### Values of formation energy, shear modulus and minimum optical phonon frequency across crystals of two elements

What follows are 12 crystals of two elements with their formation energy, shear modulus and minimum optical phonon frequency. Every value comes from our own MACE-MPA-0 calculations in MACE.

```
crystal             formation energy (eV/atom)  shear modulus (GPa)  min. optical phonon at Γ (cm⁻¹)
Ir3Si (Cu3Au type)                       -0.14                  126                           -79.51
NbMo7 (C2/m)                             -0.05                  109                           154.95
Co3Pd (Cmmm)                              0.10                  101                            67.79
Ni5Pt (P2/m)                             -0.02                   93                            94.60
CoCu5 (C2/m)                              0.11                   54                           110.91
InPd5 (P-62m)                            -0.31                   43                            74.94
SiGe9 (R3m)                               0.01                   43                            49.03
Ge9Sn (R3m)                               0.02                   35                            41.32
WAs2 (I4/mmm)                             0.19                   29                           112.02
Ge7Pb (I-42m)                             0.10                   28                            57.76
Sb7As (R3m)                               0.01                   14                            45.82
Ga3Ag2 (P-3m1)                            0.04                    5                            45.24
```

No crystal in the table has a minimum optical phonon frequency above that of NbMo7 (154.95 cm⁻¹) or below that of Ir3Si (-79.51 cm⁻¹). We see no clear connection between the shear modulus and the minimum optical phonon frequency in these crystals. Read the minus signs in the frequency column as imaginary frequencies. A structure that shows one is not stable in this form, however reasonable it looks otherwise.